### Computed values for point defects in crystals that contain molybdenum: maximum shift of a host atom and maximum atomic spin moment

This table lists the maximum shift of a host atom and maximum atomic spin moment of 11 point defects in crystals that contain molybdenum. All values were calculated with PBEsol in the unnamed plane-wave code.

\begin{tabular}{lrrrr}
\hline
crystal & crystal structure & defect & max. shift of a host atom (Å) & max. spin moment of an atom (μB) \\
\hline
Ba3SrMo4O16 & P1 & Mo vacancy (site 3 of 4), cell of 23 atoms & 2.111 & 0.85 \\
CoMoTeO6 & – & Mo vacancy, sheet, cell of 35 atoms & 2.104 & 2.55 \\
CaMo2PbO8 & I-4 & Mo vacancy (site 2 of 2), cell of 23 atoms & 0.722 & 0.65 \\
Sr2AlMoO6 & Fm-3m & O interstitial, cell of 41 atoms & 0.659 & 0.34 \\
Na2MoO4 & spinel & Mo vacancy, cell of 27 atoms & 0.487 & 1.31 \\
GaMo4S8 & F-43m & Ga-on-S antisite (4-fold site), cell of 26 atoms & 0.352 & 0.00 \\
Sr2ZnMoO6 & I4/m & O vacancy (6-fold site), cell of 29 atoms & 0.341 & 0.34 \\
AgMo2BiO8 & I-4 & Cu interstitial, cell of 25 atoms & 0.123 & 0.11 \\
Fe2MoB4 & Immm & B vacancy (9-fold site), cell of 34 atoms & 0.089 & 1.79 \\
CrAlMoC & P6\_3mc & Al-on-Mo antisite, cell of 32 atoms & 0.077 & 0.48 \\
TaCo3Ni3Mo & Amm2 & Co-on-Mo antisite, cell of 32 atoms & 0.028 & 1.88 \\
\hline
\end{tabular}

Look at the maximum atomic spin moment and maximum shift of a host atom columns side by side. No clear trend appears in this set.